The ionisation energy, band gap and electron affinity given here for 16 films that contain oxygen are calculated values, obtained with PBE+D3 in SIESTA 5.4.2. Prior to these calculations, the structures were relaxed with PBE.

```
crystal          crystal structure    film  ionisation energy (eV)  band gap (eV)  electron affinity (eV)
Al2O3(10-11)                  R-3c   6.0 Å                    8.21            4.8                   3.451
SnO2(0001)                  P3_221   6.4 Å                    7.97            1.5                   6.473
SiO2(110)                   rutile  15.0 Å                    7.91            3.7                   4.171
GeSnO4(110)                 I4_1md   7.0 Å                    7.88            1.6                   6.285
Mg2As2O7(110)                 C2/m  15.5 Å                    7.25            3.1                   4.109
In2Si2O7(110)                 C2/m   5.2 Å                    7.08            1.8                   5.272
Ga2O3(100)                    C2/m  18.2 Å                    6.97            1.9                   5.048
AlGaO3(11-20)                  R3c   4.9 Å                    6.75            1.9                   4.865
AlInO3(11-20)                  R3c  10.4 Å                    6.55            1.7                   4.830
CsClO4(001)                  F-43m   4.0 Å                    6.51            5.9                   0.642
In2O3(0001)                   R-3c   9.8 Å                    6.45            1.4                   5.072
AlInCdO4(11-20)                R3m   8.4 Å                    5.75            1.1                   4.655
MgZnO2(11-20)                 P3m1   8.2 Å                    5.46            2.2                   3.285
Mg4CdO5(010)                  Immm   8.8 Å                    4.85            2.2                   2.688
CaLaAlO4(100)                 I4mm   9.3 Å                    4.35            3.0                   1.368
NaLaSeO(11-20)                 R3m  12.0 Å                    3.77            1.9                   1.845
```

A general tendency is observed for the electron affinity to fall as the band gap rises. The tendency is not followed by SiO2(110) and NaLaSeO(11-20). Although the band gap of SiO2(110) is larger (3.7 eV against 1.9 eV), its electron affinity is larger than that of NaLaSeO(11-20) (4.171 eV against 1.845 eV). With 6.473 eV, the electron affinity of SnO2(0001) is the largest in the table. That of CsClO4(001), 0.642 eV, is the smallest.